The band gaps given here for 14 crystals with the wurtzite structure are calculated values (LDA, Elk). Atomic positions and cell parameters were taken from earlier relaxations with PBE. Mean atomic masses were computed from the formula of each crystal and are not results of the calculations.

| crystal | band gap (eV) | mean atomic mass (u) |
|---|---|---|
| HgS | 0.000 | 116.33 |
| WAs | 0.000 | 129.38 |
| WP | 0.000 | 107.41 |
| SiSn | 0.000 | 73.40 |
| SiGe | 0.245 | 50.36 |
| InP | 0.270 | 72.90 |
| CuI | 0.957 | 95.22 |
| AgI | 1.081 | 117.39 |
| AlP | 1.820 | 28.98 |
| MgSe | 2.286 | 51.64 |
| MgO | 3.307 | 20.15 |
| LiI | 4.063 | 66.92 |
| AlN | 4.071 | 20.49 |
| BN | 4.990 | 12.41 |

In general, the band gap is smaller where the mean atomic mass is higher. One deviation concerns AgI and SiSn: with 117.39 u against 73.40 u, AgI has the higher mean atomic mass, yet its band gap, 1.081 eV, is larger than the 0.000 eV of SiSn. The same deviation occurs for LiI relative to AlP. The higher mean atomic mass belongs to LiI (66.92 u vs. 28.98 u), but its band gap is larger (4.063 eV vs. 1.820 eV).